### Point defects in crystals that contain palladium, calculated change in volume per atom, distance to the site's neighbours and density of states near the Fermi level

This table holds calculated change in volume per atom, distance to the site's neighbours and density of states near the Fermi level for 9 point defects in crystals that contain palladium. The method was LDA, and the program was VASP.

| crystal | crystal structure | defect | change in volume (%) | mean distance to neighbours (Å) | DOS within 0.4 eV of the Fermi level (states/eV per atom) |
|---|---|---|---|---|---|
| PdPt3Si4 | Pm | 8.33% Co, +1.5% biaxial strain in the (010) plane | -1.2 | 2.57 | 0.26 |
| Pd3PtSi2Ge2 | Pm | 12.5% Pb | 2.1 | 2.76 | 0.27 |
| Cu7Pd | Pmmm | 3.57% Cd | 2.0 | 2.63 | 0.29 |
| LaPd2Sb2 | P4/nmm | K-doped, cell of 30 atoms | 0.4 | 3.55 | 0.42 |
| PdSb | NiAs type | Sn-doped, cell of 32 atoms | -0.3 | 2.73 | 0.43 |
| TiPdPt2Si4 | Pm | 25% Sb | 8.8 | 2.75 | 0.55 |
| PdSe2 | Pa-3 | 12.5% Cu | -0.7 | 2.52 | 0.56 |
| AuPd | R-3m | Zn-doped, cell of 32 atoms | -0.8 | 2.75 | 0.59 |
| NiPd | R-3m | 6.25% Al | 0.6 | 2.63 | 1.42 |

In this set, the density of states near the Fermi level does not follow the distance to the site's neighbours. Of all entries, NiPd with 6.25% Al shows the highest density of states near the Fermi level, 1.42 states/eV per atom. At the other end is PdPt3Si4 with 8.33% Co, with 0.26 states/eV per atom.